Calculated elastic constant C11, density of states near the Fermi level and volume per atom of crystals that contain tantalum

The table lists the elastic constant C11, density of states near the Fermi level and volume per atom of 13 crystals that contain tantalum, calculated with r2SCAN in the unnamed plane-wave code. The mean atomic mass listed in the table follows from the formula of each crystal rather than from the computed results.

```
crystal,mean atomic mass (u),C11 (GPa),DOS within 0.2 eV of the Fermi level (states/eV per atom),volume per atom (Å³)
Ta2WN3 (P-6),98,493,0.36,11.2
TaMoN (R3m),97,386,0.58,12.7
Ta2VWC2 (P3m1),103,495,0.40,12.7
Ta2VMoC2 (P3m1),89,484,0.41,12.7
TaNbN (P4/nmm),96,460,0.55,13.1
Ta3WC2 (P3m1),125,509,0.29,13.4
TiTa3Al2C2 (P3m1),84,361,0.32,14.1
TaWSi2Ge2 (P4/mmm),94,331,0.22,14.7
TaAl5CuW (P4/mmm),70,242,0.36,14.9
TiTaW2 (P4mm),149,333,1.11,16.5
Ta6AlNi (Pm-3),146,372,1.28,16.8
TaNbMo (P3m1),123,290,0.89,17.1
TaNb2 (I4/mmm),122,268,1.33,18.0
```

- The highest elastic constant C11 in the table is found for Ta3WC2 (509 GPa), the lowest for TaAl5CuW (242 GPa).
- In general, a higher elastic constant C11 goes with a smaller volume per atom in this table, although the relation does not hold for every pair.
- An exception to this tendency is Ta3WC2: its elastic constant C11 is higher than that of TaMoN (509 GPa against 386 GPa), yet its volume per atom is larger (13.4 Å³ against 12.7 Å³).
- When the table is divided into the 4 crystals that contain carbon and the rest, mean values of the elastic constant C11 of 462 GPa and 353 GPa are found.